Linear thermal expansion coefficient at 300 K and Debye temperature, crystals that contain molybdenum

For 9 crystals that contain molybdenum, linear thermal expansion coefficient at 300 K and Debye temperature as calculated with PET-OMAD-S using UPET. Mean atomic mass comes from the formula alone.

```
crystal     structure  mean atomic mass (u)  linear thermal expansion at 300 K (×10⁻⁶/K)  elastic Debye temperature (K)
TaMo        CsCl type                138.45                                         7.10                         257.70
VMo         CsCl type                 73.45                                         6.85                         337.58
MoB2         P6_3/mmc                 39.19                                         4.80                         836.94
NiMo3      Cu3Au type                 86.64                                        12.29                         340.52
VMoC2           P-3m1                 42.73                                         6.01                         839.81
WMoPb2O8          I-4                 68.52                                        15.87                         241.09
CrMo3           Fm-3m                 84.96                                         5.58                         411.93
BaMo2PbO8         I-4                 55.37                                        16.80                         253.50
MoP         NiAs type                 63.46                                         9.47                         560.61
```

VMoC2 has the highest Debye temperature (839.81 K), and WMoPb2O8 has the lowest Debye temperature (241.09 K). Mostly, a crystal with a higher Debye temperature has a smaller linear thermal expansion coefficient at 300 K. NiMo3 and TaMo go against this. NiMo3 has the higher Debye temperature (340.52 K against 257.70 K) but a larger linear thermal expansion coefficient at 300 K (12.29 ×10⁻⁶/K against 7.10 ×10⁻⁶/K).